**Computed band gap and electron affinity for films that contain selenium**

We calculated the band gap and electron affinity of 16 films that contain selenium with r2SCAN+rVV10 in VASP and list the results below. Geometries come from a separate, earlier relaxation with r2SCAN.

```
crystal             crystal structure                    film  band gap (eV)  electron affinity (eV)
HgSe(110)                 zinc blende                  17.4 Å           0.30                    5.19
Hg2TeSe(11-20)                    R3m                   9.1 Å           0.87                    4.45
GeSb2Te2Se2(10-11)               R-3m                  10.6 Å           0.20                    4.43
CdSe(110)                 zinc blende                  10.8 Å           1.60                    4.35
PdTeSe(11-20)                    P3m1                   3.9 Å           0.68                    4.12
GeSnTeSe(11-20)                   R3m                   8.4 Å           0.93                    4.04
Cd2TeSe(100)                   Pmn2_1                   8.9 Å           1.77                    4.01
MgCdSe2(11-20)                    R3m                  10.8 Å           2.31                    3.90
GeSnSeS(11-20)                    R3m                   8.0 Å           1.06                    3.88
Sn4PbSe5(100)                  I4/mmm                   8.5 Å           0.96                    3.69
SnPb2Se3(100)                  I4/mmm                   4.3 Å           1.58                    3.36
Bi2SeO2(101)                   I4/mmm                   3.7 Å           1.92                    3.34
ThSeO(100)                     P4/nmm                   4.0 Å           3.20                    3.13
MgSe(11-20)                         –  8 Å, Se at the surface           3.47                    3.13
Mg2SeS(110)                    P4/mmm                   8.0 Å           2.93                    2.83
Ca3SeS2(11-20)                  P-6m2                   4.0 Å           3.20                    2.29
```

The band gap ranges from 0.20 eV for GeSb2Te2Se2(10-11) to 3.47 eV for MgSe(11-20). Crystals with a larger electron affinity tend to have a smaller band gap. Compared with Sn4PbSe5(100), CdSe(110) has a larger electron affinity (4.35 eV against 3.69 eV) but a larger band gap (1.60 eV against 0.96 eV), contrary to the trend. Crystals that contain magnesium, 3 in number, average 2.90 eV in band gap, while the remainder average 1.41 eV.